## Band gaps for a set of crystals that contain aluminium

Calculated band gaps are given for 8 crystals that contain aluminium. The calculations used revTPSS and were run in VASP. The crystal structures had been relaxed with LDA before these calculations. Mean atomic masses in the table are derived from the formulae, not from the calculations.

\begin{tabular}{lrrr}
\hline
crystal & structure & mean atomic mass (u) & band gap (eV) \\
\hline
Hf2Al3Au & R-3m & 106 & 0.0 \\
Al4Ni2AgIr & P4/mmm & 66 & 0.0 \\
AlSb & zinc blende & 74 & 1.2 \\
GaAlAs2 & Pmc2\_1 & 62 & 1.1 \\
AlIn3Sb4 & P-43m & 107 & 0.6 \\
GaAlAs2 & Pmn2\_1 & 62 & 1.2 \\
Al4CoNi2Ag & P4/mmm & 49 & 0.0 \\
InAlSb2 & P-4m2 & 96 & 0.9 \\
\hline
\end{tabular}

The band gap and the mean atomic mass show no consistent trend with respect to each other here.